The following table contains calculated maximum gap near the Fermi level, distance to the site's neighbours and change in volume per atom for 17 tin-doped crystals. The calculations were done with r2SCAN in VASP.

| crystal | crystal structure | defect | max. gap near the Fermi level (eV) | mean distance to neighbours (Å) | change in volume (%) |
|---|---|---|---|---|---|
| MgO | rock salt | Sn-doped, cell of 32 atoms | 2.8 | 2.31 | 6.10 |
| Mg2Al3GaO8 | Cm | Sn-doped, cell of 28 atoms | 2.5 | 2.25 | 5.24 |
| Ga4GeO8 | C2/m | Sn-doped, cell of 26 atoms | 2.4 | 2.09 | 5.15 |
| AlGa2In2P5 | Cm | Sn-doped, cell of 30 atoms | 1.5 | 2.58 | 0.55 |
| Pb3O4 | Pbam | Sn-doped, cell of 28 atoms | 1.3 | 2.11 | -1.58 |
| ZnS | P6_3mc | Sn-doped, cell of 32 atoms | 1.1 | 2.69 | 3.32 |
| ScInN2 | P-3m1 | Sn-doped, cell of 36 atoms | 1.1 | 2.23 | -0.14 |
| Al4InSb5 | R3m | Sn-doped, cell of 30 atoms | 1.0 | 2.68 | -0.07 |
| InS | Pnnm | Sn-doped, cell of 32 atoms | 1.0 | 2.68 | -0.96 |
| Al5GaSb6 | P3m1 | Sn-doped, cell of 36 atoms | 0.8 | 2.87 | 1.69 |
| Al2SbAs | P-4m2 | Sn-doped, cell of 32 atoms | 0.8 | 2.78 | 1.77 |
| Al3GaBiSb3 | Pmm2 | Sn-doped, cell of 32 atoms | 0.7 | 2.87 | 2.36 |
| Ga2Te5 | I4/m | Sn-doped, cell of 28 atoms | 0.6 | 2.91 | 1.35 |
| Si7Ge | P3m1 | Sn-doped, cell of 32 atoms | 0.5 | 2.51 | 1.61 |
| GaCd2AgTe4 | I-42m | Sn-doped, cell of 32 atoms | 0.5 | 2.91 | 2.09 |
| AlGa2Sb3 | Pm | Sn-doped, cell of 24 atoms | 0.4 | 2.85 | 2.92 |
| Al3CuAs2Se2 | P-4m2 | Sn-doped, cell of 32 atoms | 0.3 | 2.69 | 2.20 |

There is a general tendency for the maximum gap near the Fermi level to be smaller when the distance to the site's neighbours is larger. For Sn-doped ZnS and Sn-doped Si7Ge, the trend is reversed: Sn-doped ZnS has the larger distance to the site's neighbours of the two (2.69 Å and 2.51 Å), but the maximum gap near the Fermi level of Sn-doped ZnS (1.1 eV) is larger than that of Sn-doped Si7Ge (0.5 eV). Sn-doped Ga4GeO8 and Sn-doped Pb3O4 have nearly the same distance to the site's neighbours (2.09 Å and 2.11 Å), but clearly different maximum gaps near the Fermi level (2.4 eV and 1.3 eV).